Below you'll find formation energy, density of states near the Fermi level and lattice parameter a of 12 crystals of space group P4/nmm that contain nitrogen, as calculated with r2SCAN in the unnamed code. Keep in mind that the mean atomic mass is simply worked out from the formula.

\begin{tabular}{lrrrr}
\hline
crystal & formation energy (eV/atom) & DOS within 0.2 eV of the Fermi level (states/eV per atom) & mean atomic mass (u) & a (Å) \\
\hline
ZrWN & -0.23 & 0.89 & 96 & 3.01 \\
RuWN & -0.07 & 0.67 & 100 & 2.81 \\
RuMoN & -0.10 & 0.66 & 70 & 2.83 \\
TiMo2N & -0.87 & 0.57 & 63 & 3.08 \\
HfTaN & -0.81 & 0.41 & 124 & 3.10 \\
ZrVN & -1.36 & 0.38 & 52 & 3.23 \\
HfTiN2 & -1.90 & 0.38 & 64 & 3.12 \\
HfTaN2 & -1.43 & 0.31 & 97 & 3.14 \\
LaMgBN & -0.77 & 0.30 & 47 & 3.86 \\
ScHfN2 & -2.10 & 0.22 & 63 & 3.19 \\
AlNiBN & -0.38 & 0.16 & 28 & 3.38 \\
CaGaN & -0.86 & 0.14 & 41 & 3.56 \\
\hline
\end{tabular}

- The largest lattice parameter a in the table belongs to LaMgBN at 3.86 Å, and the smallest to RuWN at 2.81 Å.
- Crystals with a higher density of states near the Fermi level mostly have a smaller lattice parameter a, though not in every case.
- Not every crystal follows the trend. For LaMgBN the density of states near the Fermi level is 0.30 states/eV per atom, higher than the 0.16 states/eV per atom of AlNiBN, and still its lattice parameter a (3.86 Å) is larger than that of AlNiBN (3.38 Å).